**Fermi velocity and density of states near the Fermi level of crystals of space group P-6m2**

In this section I turn to 12 crystals of space group P-6m2. Their Fermi velocity and density of states near the Fermi level, as listed below, come from calculations with revPBE that I carried out in GPAW. I did not relax the structures with the method used for the properties but beforehand, with PBE. Unlike the other columns, the mean atomic mass requires no calculation of the kind described here, since it is fixed by the formula.

```
crystal  mean Fermi velocity (×10⁵ m/s)  DOS within 0.2 eV of the Fermi level (states/eV per atom)  mean atomic mass (u)
InAu2Sb                           9.436                                                      0.358                   158
WMoSb2                            4.934                                                      0.520                   131
InCu2Sb                           9.736                                                      0.320                    91
InCo2Sb                           4.201                                                      0.773                    89
InNi2Sb                           6.051                                                      0.566                    88
Cr2BiP                            3.760                                                      0.509                    86
InAgPCl                           5.333                                                      0.511                    72
Fe2CoPd                           2.359                                                      1.218                    69
InCuPCl                           4.402                                                      0.563                    61
Cr2AsP                            3.476                                                      0.629                    52
NaInPCl                           1.886                                                      1.227                    51
LiInPCl                           2.221                                                      0.845                    47
```

Looking down the table, I see that the crystals with a higher density of states near the Fermi level mostly show a lower Fermi velocity. A counterexample: InNi2Sb (density of states near the Fermi level 0.566 states/eV per atom, Fermi velocity 6.051 ×10⁵ m/s) and Cr2BiP (density of states near the Fermi level 0.509 states/eV per atom, Fermi velocity 3.760 ×10⁵ m/s). The density of states near the Fermi level of InNi2Sb is higher, yet its Fermi velocity is higher. I have separated the 5 crystals that contain antimony from the rest. Their mean density of states near the Fermi level is 0.507 states/eV per atom, against 0.786 states/eV per atom for the others. No crystal in the table exceeds NaInPCl in density of states near the Fermi level (1.227 states/eV per atom), and none falls below InCu2Sb (0.320 states/eV per atom).